**Computed change in volume per atom and distance to the site's neighbours of point defects in crystals that contain tin**

The change in volume per atom and distance to the site's neighbours given here for 6 point defects in crystals that contain tin came from MACE-MPA-0 calculations run in MACE 0.3.16.

```
crystal,crystal structure,defect,change in volume (%),mean distance to neighbours (Å)
SnC,P6_3mc,"B-doped, cell of 32 atoms",0.40,2.2002
Si3GeSn2,P3m1,12.5% P,-3.35,2.3689
Si2Ge3Sn,Cm,"Ga-doped, cell of 36 atoms",0.53,2.4941
Ge4Sn,Imm2,6.25% As,0.31,2.5240
Si3Sn,R3m,16.7% Bi,10.66,2.7115
Au5Sn,R32,"Pb-doped, cell of 24 atoms",1.11,3.0583
```

In most pairs of crystals, the one with the larger change in volume per atom also had the larger distance to the site's neighbours. An example that did not follow was B-doped SnC against Si3GeSn2 with 12.5% P. The change in volume per atom was 0.40 % for B-doped SnC and -3.35 % for Si3GeSn2 with 12.5% P, yet the distance to the site's neighbours of B-doped SnC (2.2002 Å) was smaller than that of Si3GeSn2 with 12.5% P (2.3689 Å). The 3 crystals that contain germanium had a mean change in volume per atom of -0.84 %, the others one of 4.06 %. The change in volume per atom ranged from -3.35 % for Si3GeSn2 with 12.5% P to 10.66 % for Si3Sn with 16.7% Bi.